Using GPAW at the r2SCAN level, we obtain the Fermi velocity and density of states near the Fermi level for 14 crystals of space group P4/mmm. The table below summarizes them. A relaxation with PBE precedes these calculations and fixes the crystal structures. The formula of each crystal fixes its mean atomic mass, so this column is not a computed result.

```
crystal	mean Fermi velocity (×10⁵ m/s)	mean atomic mass (u)	DOS within 0.2 eV of the Fermi level (states/eV per atom)
Al2PtIr	8.747	110.32	0.2
ZnNiCu2	6.531	62.79	0.3
Al2CuRh	7.534	55.10	0.3
ZrNbC2	7.087	52.04	0.3
NaInS	6.223	56.62	0.3
TaNbC2	8.887	74.47	0.3
Ga2Pt	8.306	111.51	0.4
Hg2TeS	6.268	140.21	0.4
GaSb	10.741	95.74	0.4
InSb	9.894	118.29	0.5
InCuTe2	6.674	108.39	0.5
AlSb	13.220	74.37	0.5
Ta2Cu	4.620	141.82	0.6
TiRu2Mo	4.519	86.49	0.7
```

We find no clear connection between the Fermi velocity and the density of states near the Fermi level of these crystals.